**Gap between filled and empty levels and maximum atomic spin moment in point defects in crystals that contain gallium, calculated values**

Listed below are 7 point defects in crystals that contain gallium with their gap between filled and empty levels and maximum atomic spin moment, all calculated in VASP 6.6.1 with PBEsol0. The crystal structures were relaxed with PBE beforehand.

```
crystal,crystal structure,defect,gap between filled and empty levels (eV),max. spin moment of an atom (μB)
GaIn2N3,P3m1,"In vacancy (site 3 of 4), cell of 35 atoms",1.4,0.543
AlGaO3,Cm,"Ga vacancy (6-fold site), cell of 29 atoms",1.4,0.678
AlGaInAs3,Cm,"As vacancy (next to 2 Al, 1 Ga and 1 In), cell of 35 atoms",1.0,0.164
La3Mg3Ga2Tl,P3,"La-on-Mg antisite, cell of 27 atoms",1.2,0.167
Al3Ga2InN6,P3m1,"Al interstitial, cell of 49 atoms",1.1,0.128
GaAl3N4,Pmc2_1,"Zn-doped, cell of 32 atoms",0.0,0.288
GaB3P4,P-43m,"P vacancy, cell of 31 atoms",0.0,0.118
```

The maximum atomic spin moment and the gap between filled and empty levels mostly rise together across the table. Compared with the Al interstitial in Al3Ga2InN6, Zn-doped GaAl3N4 has the larger maximum atomic spin moment (0.288 μB against 0.128 μB) and still the smaller gap between filled and empty levels (0.0 eV against 1.1 eV).